# Maximum shift of a host atom and outward shift of the neighbours in a set of point defects in crystals that contain carbon

Here I report calculated maximum shift of a host atom and outward shift of the neighbours for 12 point defects in crystals that contain carbon. All values come from PET-OMat-S calculations carried out in UPET.

```json
[
  {"crystal": "Hf4CN3", "crystal structure": "Pm-3m", "defect": "Hf vacancy (next to 6 N), cell of 31 atoms", "max. shift of a host atom (Å)": 0.08, "mean outward shift of neighbours (Å)": 0.081},
  {"crystal": "SiC", "crystal structure": "P6_3mc", "defect": "C vacancy (site 3 of 3), cell of 47 atoms", "max. shift of a host atom (Å)": 0.06, "mean outward shift of neighbours (Å)": 0.058},
  {"crystal": "Si5SnC6", "crystal structure": "P3m1", "defect": "Si-on-C antisite (site 5 of 6), cell of 36 atoms", "max. shift of a host atom (Å)": 0.29, "mean outward shift of neighbours (Å)": 0.250},
  {"crystal": "Hf2CN", "crystal structure": "R-3m", "defect": "C vacancy, cell of 27 atoms", "max. shift of a host atom (Å)": 0.09, "mean outward shift of neighbours (Å)": 0.083},
  {"crystal": "TaSiC2", "crystal structure": "P6_3mc", "defect": "Si vacancy, cell of 31 atoms", "max. shift of a host atom (Å)": 0.28, "mean outward shift of neighbours (Å)": 0.240},
  {"crystal": "SnGeSiC", "crystal structure": "P3m1", "defect": "Ge-on-Si antisite, cell of 36 atoms", "max. shift of a host atom (Å)": 0.07, "mean outward shift of neighbours (Å)": 0.050},
  {"crystal": "Hf2Ta3Nb3C8", "crystal structure": "Cm", "defect": "Hf-on-Nb antisite (site 1 of 3), cell of 32 atoms", "max. shift of a host atom (Å)": 0.02, "mean outward shift of neighbours (Å)": 0.014},
  {"crystal": "Nb3CN2", "crystal structure": "P-6m2", "defect": "C-on-N antisite, cell of 24 atoms", "max. shift of a host atom (Å)": 0.01, "mean outward shift of neighbours (Å)": 0.000},
  {"crystal": "Si7C", "crystal structure": "P-43m", "defect": "C vacancy, cell of 31 atoms", "max. shift of a host atom (Å)": 0.04, "mean outward shift of neighbours (Å)": 0.004},
  {"crystal": "Hf3TiC4", "crystal structure": "R-3m", "defect": "Hf vacancy (site 2 of 2), cell of 31 atoms", "max. shift of a host atom (Å)": 0.10, "mean outward shift of neighbours (Å)": 0.095},
  {"crystal": "TiTaC2", "crystal structure": "P4/mmm", "defect": "C vacancy (next to 2 Ta and 4 Ti), cell of 31 atoms", "max. shift of a host atom (Å)": 0.11, "mean outward shift of neighbours (Å)": 0.104},
  {"crystal": "ZrTaC2", "crystal structure": "C2/m", "defect": "Ta vacancy, cell of 31 atoms", "max. shift of a host atom (Å)": 0.15, "mean outward shift of neighbours (Å)": 0.100}
]
```

Of all entries, the Si-on-C antisite in Si5SnC6 has the largest outward shift of the neighbours (0.250 Å) and the C-on-N antisite in Nb3CN2 the smallest (0.000 Å). I observe a tendency for the outward shift of the neighbours to increase along with the maximum shift of a host atom, with some exceptions. An exception is found for the Ge-on-Si antisite in SnGeSiC and the C vacancy in SiC: the maximum shift of a host atom of the Ge-on-Si antisite in SnGeSiC is larger (0.07 Å against 0.06 Å), yet its outward shift of the neighbours is smaller (0.050 Å against 0.058 Å).